## Films with (11-20) faces: electron affinity, minimum direct gap and ionisation energy

The table lists the electron affinity, minimum direct gap and ionisation energy of 10 films with (11-20) faces, calculated with vdW-DF2 in SIESTA 5.4.2. The geometries are those obtained from an earlier relaxation with PBEsol.

| crystal | crystal structure | film | electron affinity (eV) | minimum direct gap (eV) | ionisation energy (eV) |
|---|---|---|---|---|---|
| Sc3C2F(11-20) | P-3m1 | 5.0 Å | 2.9 | 0.3 | 3.08 |
| GaInSbAs(11-20) | R3m | 6.5 Å | 4.5 | 0.4 | 4.81 |
| GaInN2(11-20) | P3m1 | 5.0 Å | 5.0 | 0.5 | 5.53 |
| AlIn4Sb5(11-20) | R3m | 9.1 Å | 3.9 | 0.9 | 4.65 |
| Al3SbAs2(11-20) | P3m1 | 10.3 Å | 4.3 | 1.0 | 5.12 |
| AlGaInN3(11-20) | P3m1 | 9.8 Å | 4.5 | 1.1 | 5.58 |
| InGaZnO4(11-20) | R3m | 5.0 Å | 5.0 | 1.2 | 6.09 |
| ZnCd2HgO4(11-20) | P3m1 | 3.5 Å | 4.2 | 1.4 | 5.48 |
| Al2Ga2InP5(11-20) | R3m | 7.8 Å | 4.1 | 1.8 | 5.61 |
| CsKBr2(11-20) | P-3m1 | 9.4 Å | 1.7 | 4.0 | 5.70 |

In general, a higher ionisation energy goes with a larger minimum direct gap in this table, although the relation does not hold for every pair. One deviation is found for GaInN2(11-20) and Al3SbAs2(11-20). The ionisation energy is 5.53 eV for GaInN2(11-20) and 5.12 eV for Al3SbAs2(11-20), while the minimum direct gap is 0.5 eV and 1.0 eV, so the minimum direct gap of GaInN2(11-20) is smaller despite its higher ionisation energy. Another exception is given by AlGaInN3(11-20) and ZnCd2HgO4(11-20). Although the ionisation energy of AlGaInN3(11-20) is higher than that of ZnCd2HgO4(11-20) (5.58 eV against 5.48 eV), the minimum direct gap of AlGaInN3(11-20) is smaller (1.1 eV against 1.4 eV).